Mean nearest-neighbour distance, density of states near the Fermi level and formation energy of crystals that contain lithium

The table lists the mean nearest-neighbour distance, density of states near the Fermi level and formation energy of 13 crystals that contain lithium, as calculated with PBEsol in the unnamed code. Mean atomic masses are taken from the formulas and are not results of the calculations.

```
crystal	structure	mean nearest-neighbour distance (Å)	mean atomic mass (u)	DOS within 0.2 eV of the Fermi level (states/eV per atom)	formation energy (eV/atom)
LiSi2	I4/mcm	2.447	21.04	0.3	0.219
LiSc	P4mm	2.998	25.95	1.2	0.123
LiAu2Sb2	I4/mmm	2.901	128.88	0.3	-0.059
LiY3Mg3Ag2	Amm2	2.887	62.48	0.9	-0.083
LiIn2Sn	Heusler	3.153	88.82	0.6	-0.093
Li5Zn2	R-3m	2.657	23.64	0.4	-0.094
Li2TmIn	Heusler	2.975	74.41	2.5	-0.283
LiGaGe	P6_3mc	2.591	49.76	0.1	-0.294
Li3In2	R-3m	2.818	50.09	0.2	-0.334
LiAl2Pd	Heusler	2.618	41.83	0.2	-0.651
RbLiCuBr4	I-4m2	2.582	67.94	0.4	-1.032
LiWO3	cubic perovskite	2.089	47.76	0.2	-2.111
LiTi2O4	Imm2	1.945	23.81	0.2	-2.904
```

When the crystals are compared by mean nearest-neighbour distance, those with the larger values are mostly found to have a higher density of states near the Fermi level too. Li3In2 and RbLiCuBr4 go against this. Although the mean nearest-neighbour distance of Li3In2 (2.818 Å) is larger than that of RbLiCuBr4 (2.582 Å), a lower density of states near the Fermi level is obtained for Li3In2: 0.2 states/eV per atom against 0.4 states/eV per atom. LiSc and Li2TmIn are almost alike in mean nearest-neighbour distance (2.998 Å, 2.975 Å) but clearly apart in density of states near the Fermi level (1.2 states/eV per atom, 2.5 states/eV per atom). Among the listed crystals, the density of states near the Fermi level is highest for Li2TmIn, at 2.5 states/eV per atom, and lowest for LiGaGe, at 0.1 states/eV per atom. Among the listed crystals, 3 contain indium. Their mean density of states near the Fermi level is 1.1 states/eV per atom, against 0.4 states/eV per atom for the others.